# Calculated work function, surface energy and density of states near the Fermi level of films with (10-10) faces that contain tellurium

Calculated work function, surface energy and density of states near the Fermi level are tabulated for 10 films with (10-10) faces that contain tellurium. Calculations were done with PBEsol in Quantum ESPRESSO 7.5.

| crystal | crystal structure | film | work function (eV) | surface energy (J/m²) | DOS within 0.2 eV of the Fermi level (states/eV per atom) |
|---|---|---|---|---|---|
| ZnCoTe2(10-10) | P-3m1 | 14.5 Å | 4.73 | 0.39 | 0.60 |
| ZnNiTe2(10-10) | P-3m1 | 14.6 Å | 4.81 | 0.42 | 0.59 |
| MnPdTe2(10-10) | P-3m1 | 3.6 Å | 4.69 | 0.52 | 0.63 |
| PdTe2(10-10) | CdI2 type | 10.5 Å | 4.86 | 0.55 | 0.31 |
| CrTe(10-10) | NiAs type | 10.5 Å | 4.55 | 0.59 | 0.60 |
| PdTe(10-10) | NiAs type | 14.4 Å | 4.83 | 0.59 | 0.49 |
| NiTe2(10-10) | CdI2 type | 9.9 Å | 4.76 | 0.62 | 0.50 |
| NiTe(10-10) | NiAs type | 13.8 Å | 4.66 | 0.64 | 0.62 |
| PtTe2(10-10) | CdI2 type | 10.5 Å | 4.88 | 0.67 | 0.35 |
| CrFeTe2(10-10) | P-3m1 | 6.9 Å | 4.56 | 0.75 | 0.97 |

A tendency is seen: as the work function rises, the density of states near the Fermi level mostly falls. The trend is not followed by MnPdTe2(10-10) and CrTe(10-10). The work function of MnPdTe2(10-10) is larger (4.69 eV, against 4.55 eV for CrTe(10-10)), while the density of states near the Fermi level of MnPdTe2(10-10), at 0.63 states/eV per atom, is higher than the 0.60 states/eV per atom of CrTe(10-10).